### Table of band gaps for crystals with the zinc-blende structure

Using VASP 6.6.1, the band gaps of the 13 crystals with the zinc-blende structure collected in this table were computed with mBJ. All crystal structures were relaxed beforehand with PBE. Mean atomic masses were obtained from the formulas and are not outputs of the calculations.

| crystal | mean atomic mass (u) | band gap (eV) |
|---|---|---|
| HgTe | 164.09 | 0.00 |
| GaSb | 95.74 | 0.51 |
| CdSe | 95.69 | 1.86 |
| InAs | 94.87 | 0.35 |
| MgTe | 75.95 | 3.38 |
| AlSb | 74.37 | 1.77 |
| InP | 72.90 | 1.39 |
| ZrC | 51.62 | 1.17 |
| AlAs | 50.95 | 2.23 |
| GaN | 41.87 | 2.70 |
| AlP | 28.98 | 2.45 |
| AlN | 20.49 | 4.79 |
| SiC | 20.05 | 2.35 |

Among these crystals, AlN has the largest band gap, 4.79 eV, and HgTe the smallest band gap, 0.00 eV. Moving to entries with a higher mean atomic mass, one usually finds that the band gap is smaller. One deviation concerns MgTe and AlAs, where the mean atomic mass is higher for MgTe (75.95 u, compared with 50.95 u for AlAs) but the band gap of MgTe (3.38 eV) is larger than that of AlAs (2.23 eV). A mean band gap of 2.81 eV is found for the 4 entries that contain aluminium, while the remaining entries give 1.52 eV.